## Calculated defect formation energy and density of states near the Fermi level for point defects in crystals that contain phosphorus

The table below gives the defect formation energy and density of states near the Fermi level of 14 point defects in crystals that contain phosphorus, calculated with PBEsol in GPAW 26.7.0.

```json
[
  {"crystal": "Nb3P2C", "crystal structure": "R32", "defect": "O interstitial, cell of 25 atoms", "defect formation energy (eV)": -2.72, "DOS within 0.4 eV of the Fermi level (states/eV per atom)": 0.468},
  {"crystal": "Ta2AsP", "crystal structure": "Imm2", "defect": "P-on-As antisite, cell of 36 atoms", "defect formation energy (eV)": -0.82, "DOS within 0.4 eV of the Fermi level (states/eV per atom)": 0.192},
  {"crystal": "CrAsP", "crystal structure": "C2/m", "defect": "P-on-As antisite, cell of 36 atoms", "defect formation energy (eV)": -0.43, "DOS within 0.4 eV of the Fermi level (states/eV per atom)": 0.374},
  {"crystal": "TlSbPBr", "crystal structure": "R3m", "defect": "Tl-on-Sb antisite, cell of 28 atoms", "defect formation energy (eV)": 0.18, "DOS within 0.4 eV of the Fermi level (states/eV per atom)": 0.178},
  {"crystal": "Cr2WP3", "crystal structure": "P-6m2", "defect": "W-on-Cr antisite, cell of 24 atoms", "defect formation energy (eV)": 0.50, "DOS within 0.4 eV of the Fermi level (states/eV per atom)": 0.529},
  {"crystal": "TiP", "crystal structure": "P6_3/mmc", "defect": "H interstitial, cell of 33 atoms", "defect formation energy (eV)": 0.67, "DOS within 0.4 eV of the Fermi level (states/eV per atom)": 0.387},
  {"crystal": "InB2AsP2", "crystal structure": "I-4m2", "defect": "B-on-P antisite, cell of 30 atoms", "defect formation energy (eV)": 0.69, "DOS within 0.4 eV of the Fermi level (states/eV per atom)": 0.114},
  {"crystal": "BeGeAsP", "crystal structure": "R3m", "defect": "As-on-Ge antisite, cell of 28 atoms", "defect formation energy (eV)": 1.01, "DOS within 0.4 eV of the Fermi level (states/eV per atom)": 0.144},
  {"crystal": "ZrP2", "crystal structure": "Pnma", "defect": "Zr vacancy, cell of 23 atoms", "defect formation energy (eV)": 1.83, "DOS within 0.4 eV of the Fermi level (states/eV per atom)": 0.271},
  {"crystal": "Hf2Si2PI", "crystal structure": "P4mm", "defect": "Hf vacancy (next to 4 I and 4 Si), cell of 23 atoms", "defect formation energy (eV)": 1.98, "DOS within 0.4 eV of the Fermi level (states/eV per atom)": 0.323},
  {"crystal": "WP", "crystal structure": "WC type", "defect": "P-on-W antisite, cell of 36 atoms", "defect formation energy (eV)": 2.21, "DOS within 0.4 eV of the Fermi level (states/eV per atom)": 0.414},
  {"crystal": "NiP3", "crystal structure": "Im-3", "defect": "P interstitial, cell of 33 atoms", "defect formation energy (eV)": 2.32, "DOS within 0.4 eV of the Fermi level (states/eV per atom)": 0.444},
  {"crystal": "NbSiP", "crystal structure": "P4/nmm", "defect": "P vacancy, cell of 23 atoms", "defect formation energy (eV)": 2.81, "DOS within 0.4 eV of the Fermi level (states/eV per atom)": 0.279},
  {"crystal": "Li2Fe2AsP", "crystal structure": "P4mm", "defect": "Fe-on-As antisite, cell of 24 atoms", "defect formation energy (eV)": 3.54, "DOS within 0.4 eV of the Fermi level (states/eV per atom)": 0.638}
]
```

In terms of density of states near the Fermi level, the Fe-on-As antisite in Li2Fe2AsP (0.638 states/eV per atom) and the B-on-P antisite in InB2AsP2 (0.114 states/eV per atom) mark the two ends of the range. Within this set, knowing the density of states near the Fermi level of a crystal says little about its defect formation energy. Each defect is neutral, and the energies given correspond to exchange of atoms with the pure elements.